Data for films with (100) faces: calculated minimum direct gap, electron affinity and ionisation energy

This table collects calculated minimum direct gap, electron affinity and ionisation energy for 12 films with (100) faces. The method throughout is HSE06, and the program is the unnamed code. The crystal structures were relaxed beforehand with r2SCAN, a different method from the one used for the values here.

<table>
<tr><th>crystal</th><th>crystal structure</th><th>film</th><th>minimum direct gap (eV)</th><th>electron affinity (eV)</th><th>ionisation energy (eV)</th></tr>
<tr><td>HfGeSe(100)</td><td>P4/nmm</td><td>7.4 Å</td><td>0.175</td><td>4.42</td><td>4.60</td></tr>
<tr><td>MgGa2SiN4(100)</td><td>I-42m</td><td>4.5 Å</td><td>0.304</td><td>5.85</td><td>6.16</td></tr>
<tr><td>RhP2(100)</td><td>P2_1/c</td><td>15.8 Å</td><td>0.536</td><td>5.20</td><td>5.54</td></tr>
<tr><td>IrSnSe(100)</td><td>P2_1/c</td><td>11.8 Å</td><td>0.769</td><td>3.82</td><td>4.32</td></tr>
<tr><td>Sr2Ca2BiSbO(100)</td><td>I4mm</td><td>4.8 Å</td><td>0.956</td><td>2.29</td><td>3.24</td></tr>
<tr><td>YSc4N5(100)</td><td>C2/m</td><td>18.8 Å</td><td>1.194</td><td>3.12</td><td>4.28</td></tr>
<tr><td>Ag2S3(100)</td><td>Fdd2</td><td>9.0 Å</td><td>1.648</td><td>4.49</td><td>6.14</td></tr>
<tr><td>BeAg2SnSe4(100)</td><td>I-4</td><td>8.8 Å</td><td>1.767</td><td>3.67</td><td>5.43</td></tr>
<tr><td>Sc2GaN3(100)</td><td>Cmc2_1</td><td>5.4 Å</td><td>1.885</td><td>1.78</td><td>3.67</td></tr>
<tr><td>ZnHg2TeS2(100)</td><td>Imm2</td><td>4.3 Å</td><td>2.506</td><td>3.52</td><td>6.03</td></tr>
<tr><td>Li2MgZrO4(100)</td><td>I-4m2</td><td>8.4 Å</td><td>5.193</td><td>1.07</td><td>6.27</td></tr>
<tr><td>ThHfSi2O8(100)</td><td>I-4m2</td><td>3.4 Å</td><td>5.308</td><td>2.82</td><td>8.02</td></tr>
</table>

The minimum direct gap ranges from 0.175 eV for HfGeSe(100) to 5.308 eV for ThHfSi2O8(100). As a rule, crystals with a larger minimum direct gap have a smaller electron affinity, though the tendency is not strict.

BeAg2SnSe4(100) and Sr2Ca2BiSbO(100) show an exception. The minimum direct gap is larger for BeAg2SnSe4(100) (1.767 eV, against 0.956 eV for Sr2Ca2BiSbO(100)), yet the electron affinity of BeAg2SnSe4(100) is larger: 3.67 eV against 2.29 eV. The same departure from the tendency also appears for RhP2(100) and HfGeSe(100): the minimum direct gap of RhP2(100) is larger (0.536 eV versus 0.175 eV), but its electron affinity is larger, at 5.20 eV compared with 4.42 eV. Of the crystals listed, 3 contain oxygen. Their mean minimum direct gap is 3.819 eV, while that of the others is 1.198 eV.